**Results for crystals that contain arsenic, volume per atom and elastic constant C12**

I calculated the volume per atom and elastic constant C12 of 11 crystals that contain arsenic with PET-MAD-S 1.6 in UPET 0.3.1. The results are in the table.

| crystal | volume per atom (Å³) | C12 (GPa) |
|---|---|---|
| HfTi3As3C (R3m) | 15.81 | 84.0 |
| InBAsP (P-4m2) | 18.93 | 55.8 |
| NbZn2BAs4 (I-4) | 20.70 | 60.4 |
| InWAs3 (R-3c) | 21.86 | 143.7 |
| Al7Sb2As4P (R3m) | 24.35 | 39.2 |
| Al3SbAs2 (P3m1) | 25.04 | 37.6 |
| MgSnAsP (R3m) | 26.49 | 43.7 |
| Al2BiAs (P3m1) | 27.41 | 37.3 |
| BeSn2PbAs4 (I-4) | 27.48 | 42.1 |
| GaSbAsP (R3m) | 28.18 | 27.7 |
| Al3GaIn4Sb4As4 (R3m) | 28.83 | 35.3 |

Of the crystals in the table, InWAs3 has the highest elastic constant C12, 143.7 GPa, and GaSbAsP the lowest elastic constant C12, 27.7 GPa. As a tendency, a larger volume per atom goes with a lower elastic constant C12. Compare InWAs3 with InBAsP: volume per atom 21.86 Å³ against 18.93 Å³, elastic constant C12 143.7 GPa against 55.8 GPa. The volume per atom of InWAs3 is larger, and still its elastic constant C12 is higher.